The table below holds calculated values of surface energy and mean nearest-neighbour distance for 6 films with (001) faces that contain palladium. All of them come from PET-OMAD-S runs in UPET 0.3.1.

\begin{tabular}{lrrrr}
\hline
crystal & crystal structure & film & surface energy (J/m²) & mean nearest-neighbour distance (Å) \\
\hline
Sr2PdO3(001) & Immm & 12.7 Å & 0.65 & 2.163 \\
PdPtAs4(001) & P2\_1/c & 6.0 Å & 0.95 & 2.412 \\
PdSe2(001) & Pa-3 & 9.4 Å & 0.32 & 2.450 \\
PdGe(001) & Pnma & 6.2 Å & 1.27 & 2.475 \\
Zn2PdPt(001) & Cmcm & 4.0 Å & 1.59 & 2.602 \\
Pd(001) & fcc & 3.9 Å & 1.77 & 2.715 \\
\hline
\end{tabular}

Pd(001) has the highest surface energy in the table, 1.77 J/m², and PdSe2(001) the lowest, 0.32 J/m². In most pairs of crystals, the one with the larger mean nearest-neighbour distance also has the higher surface energy. PdSe2(001) and Sr2PdO3(001) go against this tendency: PdSe2(001) has the larger mean nearest-neighbour distance (2.450 Å against 2.163 Å), yet its surface energy is lower (0.32 J/m² against 0.65 J/m²).